Calculated formation energy and mean nearest-neighbour distance of crystals that contain tantalum

Calculations with SevenNet-l3i5 in SevenNet give the formation energy and mean nearest-neighbour distance of the 20 crystals that contain tantalum shown in the table. The column for mean atomic mass reflects the formula alone, not the calculations.

```
crystal              formation energy (eV/atom)  mean nearest-neighbour distance (Å)  mean atomic mass (u)
HfTa2 (cubic Laves)                        0.07                               2.9323                   180
TaWC2 (P-3m1)                              0.02                               2.2489                    97
TaMoC2 (P-3m1)                            −0.02                               2.2418                    75
TaGa3 (I4/mmm)                            −0.17                               2.7059                    98
TaAl2Cu (P4/mmm)                          −0.26                               2.7429                    75
TaMoSi2Ge2 (C2/m)                         −0.28                               2.6935                    80
TaNbSi4 (Amm2)                            −0.45                               2.5465                    64
HfTaNiSi2 (I-4m2)                         −0.48                               2.5107                    95
Ti3Ta3Al2C4 (P-3m1)                       −0.77                               2.2698                    66
Ta4VN5 (I4/m)                             −0.98                               2.1239                    84
BaTaPO2 (P4/mmm)                          −1.96                               2.3455                    76
K2TaSbO6 (P4/mmm)                         −2.10                               2.1742                    48
ScTaPb2O6 (P4/mmm)                        −2.33                               2.1604                    74
TaGaO4 (P2/c)                             −2.41                               1.9512                    52
Mg2ScTaO6 (P4/mmm)                        −2.50                               2.0835                    37
TaO2 (I4_1/amd)                           −2.57                               2.0294                    71
TaNbO5 (Pm)                               −2.68                               1.9487                    51
HfTiTaNbO8 (Cmm2)                         −2.88                               2.0255                    52
Sr2TaAlO6 (P4/mcc)                        −3.03                               2.1138                    48
LaTaO4 (Cmmm)                             −3.03                               2.0674                    64
```

The largest mean nearest-neighbour distance, 2.9323 Å, belongs to HfTa2, the smallest, 1.9487 Å, to TaNbO5. Mean nearest-neighbour distance and formation energy tend to rise together, a larger mean nearest-neighbour distance mostly going with a higher formation energy. Sr2TaAlO6 departs from this: its mean nearest-neighbour distance is larger than that of TaGaO4 (2.1138 Å against 1.9512 Å), yet its formation energy is lower (−3.03 eV/atom against −2.41 eV/atom). The mean nearest-neighbour distance of Ta4VN5 (2.1239 Å) is close to that of Sr2TaAlO6 (2.1138 Å), while the formation energy is −0.98 eV/atom and −3.03 eV/atom respectively.

Some of these crystals exist only on paper, and calculations of this kind cannot show whether all of them can be made.